# Computed elastic constant C33 and longitudinal speed of sound for crystals that contain scandium

This report covers 8 crystals that contain scandium. Their elastic constant C33 and longitudinal speed of sound were obtained from PET-OMat-S calculations carried out in UPET 0.3.1 and are given in the following table.

```
crystal          C33 (GPa)  longitudinal speed of sound (km/s)
Sc2AlFeO6 (R-3)     242.57                                 8.2
Sc5VN6 (P-3m1)      429.30                                 9.5
ScGa5N6 (P-4m2)     240.67                                 7.0
Sc4InN5 (I4/m)      331.46                                 8.3
Sc3HfCu8 (R3m)      168.75                                 4.6
Sc4AlN5 (R-3m)      432.06                                 9.6
ScZnSi (P-6m2)       57.69                                 5.5
Sc7V (P-6m2)         95.97                                 5.0
```

On the whole, longitudinal speed of sound and elastic constant C33 move in the same direction across the table, although individual crystals depart from this. ScZnSi and Sc3HfCu8 form an exception: the higher longitudinal speed of sound belongs to ScZnSi (5.5 km/s, compared with 4.6 km/s), whereas its elastic constant C33 (57.69 GPa) is lower than that of Sc3HfCu8 (168.75 GPa).

The values of longitudinal speed of sound are bounded by those of Sc4AlN5 and Sc3HfCu8, at 9.6 km/s and 4.6 km/s respectively. Averaged over the 4 crystals that contain nitrogen, the longitudinal speed of sound is 8.6 km/s. For the remaining crystals the mean is 5.8 km/s.